The table below lists the mean nearest-neighbour distance and band gap of 11 crystals that contain indium, which we calculate with revPBE in VASP.

```
crystal,structure,mean nearest-neighbour distance (Å),band gap (eV)
InBN2,P3m1,1.722,0.74
Ga4InN5,I-4m2,2.008,0.80
Y2GaInO6,P-6m2,2.096,2.15
InBP2,P3m1,2.152,0.00
InN,wurtzite,2.198,0.00
Ba2NbInO6,P4/mmm,2.227,0.31
ScInN2,C2/m,2.293,1.37
Ti3InC,Pm-3m,2.312,0.00
YSc2InN4,I4/mmm,2.339,0.75
Ga4InP5,I-4m2,2.424,1.14
Zr2InC,P6_3/mmc,2.539,0.00
```

We find no clear connection between the band gap and the mean nearest-neighbour distance of these crystals. With 0.74 eV and 0.75 eV, the band gap of InBN2 and YSc2InN4 is almost equal, while the mean nearest-neighbour distance is 1.722 Å for InBN2 and 2.339 Å for YSc2InN4. Of the crystals in the table, 3 contain gallium. Their mean band gap is 1.36 eV, that of the others 0.40 eV.

Measured band gaps are usually larger than those that revPBE gives. Not every crystal here is known to exist outside of calculations, and this kind of calculation cannot settle whether it can be made.